**Crystals of space group P2/m: calculated volume per atom, formation energy and density**

For 6 crystals of space group P2/m, we calculated the volume per atom, formation energy and density with PBE, using SIESTA, and the results are collected in the table below.

| crystal | volume per atom (Å³) | formation energy (eV/atom) | density (g/cm³) |
|---|---|---|---|
| NbW3O8 | 11.48 | -2.05 | 9.313 |
| Zr2HfN3 | 12.08 | -1.97 | 9.235 |
| Zr3Hf3CN5 | 12.15 | -1.81 | 10.152 |
| CoIr2RuSi8 | 14.97 | -0.37 | 7.108 |
| Li2HfNiS4 | 17.22 | -1.16 | 4.572 |
| TaNbO5 | 17.38 | -2.73 | 4.830 |

The values of the formation energy span from -2.73 eV/atom, found for TaNbO5, to -0.37 eV/atom, found for CoIr2RuSi8. Across these crystals, knowing the density says little about the formation energy.